### Calculated net spin moment per atom and density of states near the Fermi level of films that contain manganese

FLEUR calculations with WC gave the net spin moment per atom and density of states near the Fermi level of the 9 films that contain manganese tabulated below. Before these calculations, each structure was relaxed with PBEsol.

```
crystal        crystal structure    film  net moment per atom (μB)  DOS within 0.2 eV of the Fermi level (states/eV per atom)
MnFe2(001)                  Fmmm   6.0 Å                     1.676                                                       1.37
MnCu2Sn(001)                Cmcm   8.6 Å                     0.932                                                       0.50
MnAlCdCu(110)               P4mm   8.0 Å                     0.737                                                       0.56
MnFe2Ni3(001)               P2/m  12.2 Å                     1.592                                                       1.08
MnAl(101)                 P4/mmm  12.8 Å                     1.187                                                       0.68
Mn2AlCu(110)                Pmmm   8.6 Å                     1.452                                                       0.77
MnSe(10-10)            NiAs type  13.1 Å                     2.016                                                       0.64
MnBi(10-10)            NiAs type  14.6 Å                     1.725                                                       0.49
MnNi2Sb(110)             Heusler   4.2 Å                     1.200                                                       0.77
```

The net spin moment per atom shows no clear dependence on the density of states near the Fermi level in these data. The net spin moment per atom averages 1.040 μB among the 3 crystals that contain copper and 1.566 μB among the others. Of these crystals, MnSe(10-10) has the largest net spin moment per atom, at 2.016 μB, and MnAlCdCu(110) the smallest net spin moment per atom, at 0.737 μB.